How crystals of space group Fmm2 that contain nitrogen compare in lattice parameter a, lattice parameter b and band gap

For 6 crystals of space group Fmm2 that contain nitrogen, we calculate the lattice parameter a, lattice parameter b and band gap with PBE, running the calculations in SIESTA, and collect the results in the table below. One column, the mean atomic mass, stands apart: the formula determines it, not the calculations.

```
crystal,a (Å),mean atomic mass (u),b (Å),band gap (eV)
Ga2In2AsN3,7.165,60.75,7.350,0.000
Al3GaAs2N2,7.096,41.07,7.306,0.000
AlGa3As2N2,7.246,51.75,7.336,0.000
K2Zr2Au2PN3,7.078,72.76,8.849,0.710
Rb2Zr2Au2PN3,7.105,82.03,9.043,0.862
Cs2Zr2Au2PN3,7.178,91.52,9.156,1.002
```

Ordered by lattice parameter b, the crystals fall in exactly the same sequence as when ordered by mean atomic mass, without a single exception. The lattice parameter b climbs steadily down the group, as the series K2Zr2Au2PN3 8.849 Å, Rb2Zr2Au2PN3 9.043 Å, Cs2Zr2Au2PN3 9.156 Å shows.